**Crystals of space group Pmmm: densities of states near the Fermi level**

For 19 crystals of space group Pmmm we calculated the densities of states near the Fermi level with WC, using FLEUR MaX-R8.1, and collected the results in the table below. The structures used here are not relaxed with the same method. They were relaxed earlier with r2SCAN. Keep in mind that the mean atomic mass is fixed by the formula alone and is not a calculated result.

\begin{tabular}{lrr}
\hline
crystal & DOS within 0.2 eV of the Fermi level (states/eV per atom) & mean atomic mass (u) \\
\hline
TiTaW6 & 0.51 & 166.5 \\
TaW2Mo & 0.41 & 161.1 \\
TaVW2 & 0.91 & 149.9 \\
TiTaW2 & 1.25 & 149.1 \\
RhIr & 1.12 & 147.6 \\
AlCuAgPt & 0.36 & 98.4 \\
AlCuRuW & 0.48 & 93.9 \\
ZrTaSiGe & 0.50 & 93.2 \\
NbCoAgRh & 0.24 & 90.7 \\
HfTi3Ge4 & 0.53 & 76.6 \\
ZrTiSiGe & 0.54 & 60.0 \\
ZrHfTi2Si4 & 0.56 & 59.7 \\
Ge3SnS4 & 0.03 & 58.1 \\
Ti2TaVSi4 & 0.55 & 55.0 \\
HfTi3Si4 & 0.58 & 54.3 \\
Ti2AlCu & 0.99 & 46.6 \\
HfTi3C4 & 0.29 & 46.3 \\
Ti2NbVSi4 & 0.58 & 44.0 \\
Ti3Al5 & 0.59 & 34.8 \\
\hline
\end{tabular}

Of the crystals listed, TiTaW2 has the highest density of states near the Fermi level (1.25 states/eV per atom) and Ge3SnS4 the lowest (0.03 states/eV per atom). Knowing the mean atomic mass of a crystal in this table tells you little about its density of states near the Fermi level. Not every group series is regular. In HfTi3C4 0.29 states/eV per atom, HfTi3Si4 0.58 states/eV per atom, HfTi3Ge4 0.53 states/eV per atom, with one element moving down its group, the density of states near the Fermi level does not rise or fall steadily.